Point defects in crystals that contain chlorine: maximum atomic spin moment and gap between filled and empty levels

The table lists the maximum atomic spin moment and gap between filled and empty levels of 10 point defects in crystals that contain chlorine, as calculated with PBE in GPAW.

\begin{tabular}{lrrrr}
\hline
crystal & crystal structure & defect & max. spin moment of an atom (μB) & gap between filled and empty levels (eV) \\
\hline
TiCl3 & – & 25\% Sn, sheet & 0.7 & 0.1 \\
Li2BrCl & P4/mmm & Mg-doped, cell of 32 atoms & 0.2 & 0.0 \\
Na6CdCl8 & Fm-3m & Na vacancy, cell of 29 atoms & 0.1 & 0.0 \\
MnNiCl4 & Cmmm & Au-doped, cell of 24 atoms & 4.2 & 0.0 \\
K2PtCl4 & P4/mmm & S-doped, cell of 28 atoms & 0.3 & 0.3 \\
BaClF & P4/nmm & Cl vacancy, cell of 23 atoms & 0.0 & 0.5 \\
KAuCl4 & P2\_1/c & Pt-doped, cell of 24 atoms & 0.5 & 0.0 \\
RbNiCl3 & P6\_3/mmc & Ni interstitial, cell of 31 atoms & 1.5 & 0.1 \\
K2PdCl6 & Fm-3m & 4.17\% S & 0.5 & 0.0 \\
BaCl2 & fluorite & Cl interstitial, cell of 25 atoms & 0.2 & 0.0 \\
\hline
\end{tabular}

The gap between filled and empty levels and the maximum atomic spin moment do not appear to be related in any clear way here. A maximum atomic spin moment of 4.2 μB is calculated for Au-doped MnNiCl4, the largest value in the table. The smallest, 0.0 μB, belongs to the Cl vacancy in BaClF.